The table below lists the band gap, mean nearest-neighbour distance and electron affinity of 12 films with (110) faces that contain bromine. All values were calculated with PBEsol in VASP.

```
crystal           crystal structure                     film  band gap (eV)  mean nearest-neighbour distance (Å)  electron affinity (eV)
Ti2SnBrN3(110)               P4/mmm                    4.3 Å           0.40                               2.0926                    4.90
Cs2TiBr2Cl4(110)               Imm2                   12.0 Å           1.78                               2.6492                    4.37
AgBr(110)                         –  14 Å, Ag at the surface           0.58                               2.7729                    4.77
Na3BrCl2(110)                I4/mmm                    8.6 Å           4.67                               2.7944                    1.86
Ag3IBr2(110)                 I4/mmm                    8.7 Å           0.85                               2.8083                    4.40
Na2Ag5Br7(110)                    –  14 Å, Na at the surface           1.19                               2.8099                    3.26
Rb2Ag5Br7(110)                    –  14 Å, Rb at the surface           0.85                               2.8372                    1.12
NaBr(110)                 rock salt                   12.6 Å           3.65                               2.8951                    2.33
TlBr(110)                 rock salt                   13.9 Å           2.33                               3.1323                    2.96
RbKIBr(110)                  P4/mmm                   10.4 Å           4.06                               3.4219                    1.70
RbBr(110)                 CsCl type                    8.6 Å           3.63                               3.4987                    1.58
Rb3I2Br(110)                 P4/mmm                    9.1 Å           3.28                               3.5931                    1.76
```

The mean nearest-neighbour distance spans from 2.0926 Å for Ti2SnBrN3(110) to 3.5931 Å for Rb3I2Br(110). As a rule, where the mean nearest-neighbour distance is larger, the electron affinity is smaller. Rb3I2Br(110) and Rb2Ag5Br7(110) go against this tendency: Rb3I2Br(110) has the larger mean nearest-neighbour distance (3.5931 Å against 2.8372 Å), yet its electron affinity is larger, 1.76 eV against 1.12 eV. Although AgBr(110) (2.7729 Å) and Na3BrCl2(110) (2.7944 Å) hardly differ in mean nearest-neighbour distance, the electron affinity is 4.77 eV for the first and 1.86 eV for the second.